## The densities of states near the Fermi level of crystals that contain ruthenium

Calculations with r2SCAN in Quantum ESPRESSO provided the densities of states near the Fermi level of 11 crystals that contain ruthenium, which are listed in the table below. All calculations start from structures relaxed beforehand with PBEsol. The column with the mean atomic mass is derived from the formula and not from any calculation.

\begin{tabular}{lrr}
\hline
crystal & DOS within 0.2 eV of the Fermi level (states/eV per atom) & mean atomic mass (u) \\
\hline
RuSi (CsCl type) & 0.111 & 64.6 \\
RuWO5 (Amm2) & 0.234 & 52.1 \\
ZrTiRuN3 (P3m1) & 0.374 & 47.0 \\
Ni3Pd2RuSi3 (Amm2) & 0.427 & 63.8 \\
TiRuCN (P3m1) & 0.437 & 43.7 \\
TiRu2W (P4/mmm) & 0.651 & 108.5 \\
RuRe (P3m1) & 0.704 & 143.6 \\
Ru5Re3 (Pmm2) & 0.707 & 133.0 \\
NbCoIrRu (Pmmm) & 0.733 & 111.3 \\
IrRu4 (Cm) & 0.738 & 119.3 \\
NiPdPtRu (Pmmm) & 1.389 & 115.3 \\
\hline
\end{tabular}

Among these crystals, NiPdPtRu has the highest density of states near the Fermi level, at 1.389 states/eV per atom, and RuSi the lowest, at 0.111 states/eV per atom. Crystals with a higher mean atomic mass tend to have a higher density of states near the Fermi level as well.

The comparison of RuSi with TiRuCN departs from the trend: the mean atomic mass is 64.6 u for RuSi and 43.7 u for TiRuCN, but the density of states near the Fermi level is 0.111 states/eV per atom and 0.437 states/eV per atom, so RuSi has the lower value. A further exception is RuRe against NiPdPtRu: its mean atomic mass is higher (143.6 u against 115.3 u), yet its density of states near the Fermi level is lower (0.704 states/eV per atom against 1.389 states/eV per atom).